The table lists the volume per atom, formation energy and density of 9 crystals that contain gold, calculated with MS2 in GPAW. Values of the mean atomic mass follow from the composition and were not obtained from the calculations.

| crystal | structure | volume per atom (Å³) | formation energy (eV/atom) | mean atomic mass (u) | density (g/cm³) |
|---|---|---|---|---|---|
| TiGaAu | half-Heusler | 18.28 | -0.452 | 105 | 9.52 |
| ScAuSn | half-Heusler | 22.20 | -0.866 | 120 | 8.99 |
| AgAu | WC type | 16.96 | -0.035 | 152 | 14.93 |
| HfGaAu | half-Heusler | 19.80 | -0.536 | 148 | 12.45 |
| Au3Rh | Cu3Au type | 16.29 | 0.171 | 173 | 17.68 |
| ScAuGe | half-Heusler | 20.01 | -0.755 | 105 | 8.70 |
| ScAuSi | half-Heusler | 19.40 | -0.607 | 90 | 7.70 |
| Na2InAuP2 | P-4m2 | 20.79 | -0.247 | 70 | 5.59 |
| ZrGaAu | half-Heusler | 20.21 | -0.635 | 119 | 9.80 |

- For most crystals in the table, a higher formation energy corresponds to a smaller volume per atom.
- Na2InAuP2 has a higher formation energy than ScAuSi (-0.247 eV/atom against -0.607 eV/atom), but its volume per atom is larger (20.79 Å³ against 19.40 Å³).
- With 0.171 eV/atom, Au3Rh has the highest formation energy in the table, while ScAuSn has the lowest, -0.866 eV/atom.
- Of the crystals in the table, 3 contain scandium. Their mean formation energy is -0.743 eV/atom, while that of the others is -0.289 eV/atom.
- The formation energy does not change monotonically along TiGaAu -0.452 eV/atom, ZrGaAu -0.635 eV/atom, HfGaAu -0.536 eV/atom, although only one element is replaced by the members of its group.